Collected below are the lattice parameter c and formation energy of 10 crystals of the NiAs type that contain silicon, obtained from PET-OMat-S calculations carried out with UPET.

| crystal | c (Å) | formation energy (eV/atom) |
|---|---|---|
| SiC | 4.76 | 0.524 |
| NiSi | 4.84 | −0.376 |
| CoSi | 5.01 | −0.365 |
| PtSi | 5.33 | −0.586 |
| SiGe | 5.61 | 0.390 |
| AuSi | 5.68 | 0.149 |
| RuSi | 6.01 | −0.388 |
| HfSi | 6.69 | −0.433 |
| ZrSi | 6.80 | −0.497 |
| SiSn | 6.83 | 0.393 |

In this set, knowing the formation energy of a crystal says little about its lattice parameter c. Within this set, SiC shows the highest formation energy and PtSi the lowest. Between SiGe and SiSn, the formation energy hardly differs (0.390 eV/atom compared with 0.393 eV/atom), while the lattice parameter c differs markedly (5.61 Å compared with 6.83 Å).